Films with (001) faces that contain arsenic: calculated mean nearest-neighbour distance and surface energy

Calculated values of the mean nearest-neighbour distance and surface energy are presented for 15 films with (001) faces that contain arsenic. The calculations were carried out with UPET 0.3.1 at the PET-OMat-S level.

| crystal | crystal structure | film | mean nearest-neighbour distance (Å) | surface energy (J/m²) |
|---|---|---|---|---|
| Fe2SbAsS2(001) | P-1 | 10.8 Å | 2.25 | 0.910 |
| GaAs(001) | Pa-3 | 3.5 Å | 2.43 | 0.250 |
| Ni2AsPS2(001) | P2_1 | 16.9 Å | 2.25 | 0.416 |
| FeAsS(001) | P2_1/c | 10.5 Å | 2.22 | 0.990 |
| HfNi4As2(001) | P4_2/mnm | 9.4 Å | 2.40 | 1.516 |
| Li2MnCoAs2(001) | P-4m2 | 12.4 Å | 2.50 | 0.286 |
| MoAs(001) | Pnma | 6.4 Å | 2.55 | 1.611 |
| Co2SbAsSe2(001) | P2_1 | 17.4 Å | 2.39 | 0.775 |
| AlAs(001) | rock salt | 13.1 Å | 2.58 | 0.371 |
| CuAsS(001) | Pnma | 5.4 Å | 2.18 | 0.856 |
| LaAsO3(001) | P2_1/m | 12.1 Å | 1.94 | 0.423 |
| NiAs2(001) | Pnnm | 7.1 Å | 2.29 | 0.955 |
| NiAsSe(001) | P2_13 | 8.8 Å | 2.37 | 0.445 |
| ZrAs2(001) | Pnma | 4.5 Å | 2.64 | 0.930 |
| ZrNi4As2(001) | P4_2/mnm | 7.4 Å | 2.40 | 1.591 |

The surface energy is highest for MoAs(001), at 1.611 J/m², and lowest for GaAs(001), at 0.250 J/m². The data provide no clear evidence of a correlation between the surface energy and the mean nearest-neighbour distance.